## Computed electron affinity, ionisation energy and band gap across films that contain sulfur

The table below lists electron affinity, ionisation energy and band gap for 9 films that contain sulfur, all calculated with PW91 in VASP 6.6.1. Structures came from an earlier relaxation with PBE.

```
crystal           crystal structure    film  electron affinity (eV)  ionisation energy (eV)  band gap (eV)
CdS(110)                zinc blende   8.4 Å                   4.391                   6.060          1.670
SnPb2SeS2(11-20)               P3m1   8.5 Å                   3.373                   4.471          1.098
SnPb2Se2S(11-20)               P3m1   8.6 Å                   3.532                   4.535          1.003
Ga2CS(11-20)                    R3m   7.0 Å                   4.270                   5.245          0.976
SnS2(001)                     Fd-3m  10.6 Å                   5.151                   6.051          0.900
Sn5Se3S2(11-20)                R-3m   8.4 Å                   3.790                   4.682          0.893
In2S3(10-11)                   R-3c  11.0 Å                   5.491                   6.377          0.885
PbS(10-10)                   P6_3mc  14.2 Å                   4.263                   4.887          0.624
Pb3SeS2(100)                   C2/m  19.3 Å                   4.086                   4.536          0.450
```

For SnPb2SeS2(11-20) the ionisation energy is 4.471 eV, the lowest in the set, whereas In2S3(10-11) reaches 6.377 eV, the highest. In general, a larger electron affinity comes with a higher ionisation energy in this table. An exception shows up with SnS2(001), whose electron affinity of 5.151 eV is larger than that of CdS(110) (4.391 eV). Its ionisation energy, 6.051 eV, is nonetheless lower than the 6.060 eV of CdS(110).